Crystals of three elements, maximum zone-centre phonon frequency without LO shift, heat capacity at 300 K, Grüneisen parameter and density

The table below gives maximum zone-centre phonon frequency without LO shift, heat capacity at 300 K, Grüneisen parameter and density for 15 crystals of three elements, all calculated with PET-OMAD-S using UPET 0.3.1.

| crystal | structure | max. phonon at Γ, no LO shift (cm⁻¹) | isobaric heat capacity at 300 K (J/(K·mol of atoms)) | Grüneisen parameter at 300 K | density (g/cm³) |
|---|---|---|---|---|---|
| Al3InSb4 | P-4m2 | 331 | 23.17 | 0.309 | 4.7 |
| Al3GaSb4 | P-4m2 | 337 | 23.05 | 0.383 | 4.6 |
| Al4SbAs3 | P3m1 | 358 | 22.41 | 0.455 | 3.9 |
| Ga3InP4 | I-42m | 370 | 22.24 | 0.618 | 4.4 |
| Ga2InAs3 | I-4m2 | 246 | 23.63 | 0.694 | 5.4 |
| Ga3SbAs2 | I-4m2 | 245 | 23.64 | 0.751 | 5.4 |
| In4SbP3 | P-43m | 297 | 23.22 | 0.795 | 5.1 |
| Al2GaN3 | I-4m2 | 759 | 16.30 | 0.797 | 4.3 |
| LaIr2Si2 | I4/mmm | 405 | 22.58 | 0.936 | 11.2 |
| GaHO2 | Pmn2_1 | 2186 | 14.76 | 1.359 | 5.4 |
| LuBSe3 | R-3c | 728 | 22.36 | 1.586 | 5.9 |
| TiZnO3 | R-3 | 681 | 19.75 | 1.690 | 5.2 |
| Zr3HfN4 | Pm-3m | 514 | 19.76 | 1.751 | 9.0 |
| LuRu2Sn | Heusler | 172 | 24.31 | 1.857 | 12.2 |
| Al2NiMo | Heusler | 326 | 22.89 | 1.995 | 6.5 |

Of all entries, LuRu2Sn has the highest heat capacity at 300 K, at 24.31 J/(K·mol of atoms), and GaHO2 has the lowest, at 14.76 J/(K·mol of atoms). Sorting by maximum zone-centre phonon frequency without LO shift puts the crystals roughly, but not exactly, in order of falling heat capacity at 300 K. One case against the trend: for LuBSe3 the maximum zone-centre phonon frequency without LO shift is 728 cm⁻¹ and the heat capacity at 300 K is 22.36 J/(K·mol of atoms), for Zr3HfN4 the maximum zone-centre phonon frequency without LO shift is 514 cm⁻¹ and the heat capacity at 300 K is 19.76 J/(K·mol of atoms). The higher maximum zone-centre phonon frequency without LO shift here comes with the higher heat capacity at 300 K.